Calculated values (HSE06, VASP 6.6.1) of the minimum direct gaps for 14 crystals of space group P4/mmm follow. The crystal structures were relaxed beforehand with r2SCAN. Unlike the other columns, the mean atomic mass needs no calculation beyond the formula.

| crystal | minimum direct gap (eV) | mean atomic mass (u) |
|---|---|---|
| W2TeO9 | 2.5 | 53 |
| Ba2SeS | 3.0 | 96 |
| Ti2SnPbO6 | 2.1 | 52 |
| BaCaSn2O6 | 3.0 | 51 |
| TiPbSO2 | 0.9 | 64 |
| Sr2SeS | 3.3 | 72 |
| ZrSnPb2O6 | 3.6 | 72 |
| BaZr2PbO6 | 4.8 | 62 |
| BaSr2Sn3O9 | 3.6 | 54 |
| YNbPb2O6 | 2.5 | 69 |
| LaNbPb2O6 | 0.6 | 74 |
| BaTi2PbO6 | 3.2 | 54 |
| ScTaPb2O6 | 3.2 | 74 |
| ScNbPb2O6 | 2.4 | 65 |

Minimum direct gap ranges from 0.6 eV for LaNbPb2O6 to 4.8 eV for BaZr2PbO6. Mean atomic mass does not follow minimum direct gap in any clear way across these crystals. In the series ScNbPb2O6 2.4 eV, YNbPb2O6 2.5 eV, LaNbPb2O6 0.6 eV, the minimum direct gap shows no steady trend down the group.